## Table of bulk modulus, Young's modulus, density and minimum optical phonon frequency for a set of crystals that contain germanium

Using MACE 0.3.16 with MACE-MPA-0, we computed the bulk modulus, Young's modulus, density and minimum optical phonon frequency for a set of 11 crystals that contain germanium, listed in the table that follows.

| crystal | bulk modulus (GPa) | Young's modulus (GPa) | density (g/cm³) | min. optical phonon at Γ (cm⁻¹) |
|---|---|---|---|---|
| MnCoIrGe (F-43m) | 221 | 133 | 11.906 | 150 |
| Zr2Ti2Si3Ge (Pm) | 144 | 221 | 5.481 | 118 |
| Ru5Si3Ge2 (P2/m) | 291 | 274 | 9.311 | 97 |
| HfWGe2O8 (Cmm2) | 186 | 248 | 7.934 | 96 |
| TiWSi2Ge2 (P4mm) | 140 | 241 | 8.201 | 91 |
| Ta3Co3SiGe2 (P-6) | 216 | 209 | 11.932 | 71 |
| Co5Si3Ge2 (P2/m) | 202 | 117 | 7.850 | 62 |
| Ge3Sn (P-6m2) | 60 | 73 | 5.340 | 38 |
| GeBiSbTe4 (R3m) | 39 | 24 | 6.923 | 17 |
| Si4Ge2PbC3 (P3m1) | 74 | 82 | 5.333 | 16 |
| NbRh6Ge6 (P6/mmm) | 187 | 178 | 9.382 | −103 |

At the top of the range, the density of Ta3Co3SiGe2 is highest, at 11.932 g/cm³. At the bottom sits Si4Ge2PbC3, with 5.333 g/cm³. Crystals with a higher density mostly have a higher bulk modulus as well, though the trend is not strict. An exception to this trend shows up with TiWSi2Ge2 and Co5Si3Ge2. Although TiWSi2Ge2 has the higher density of the two (8.201 g/cm³ against 7.850 g/cm³), its bulk modulus is lower, at 140 GPa against 202 GPa. For the 3 entries that contain cobalt, the mean density comes to 10.563 g/cm³, while the remaining crystals average 7.238 g/cm³. In the phonon table, a negative frequency stands for an imaginary one. It means the structure is not stable in this form.